Calculated formation energy and lattice parameter a for crystals of space group P-62m that contain silver

The values in the table were obtained from PBE calculations in VASP 6.6.1 and cover the formation energy and lattice parameter a of 7 crystals of space group P-62m that contain silver.

```
crystal    formation energy (eV/atom)  a (Å)
Zr3Ag4Ge2                       -0.34  6.942
YAgSi                           -0.62  7.056
YAgPb                           -0.41  7.554
GaAg2                           -0.05  7.824
K5AgSe3                         -0.86  8.960
Rb5AgSe3                        -0.84  9.291
Cs5AgSe3                        -0.87  9.633
```

On the whole, the formation energy was lower where the lattice parameter a was larger, although the tendency was not strict. Against this tendency, GaAg2 had a larger lattice parameter a than YAgSi (7.824 Å against 7.056 Å) but a formation energy that was higher (-0.05 eV/atom against -0.62 eV/atom).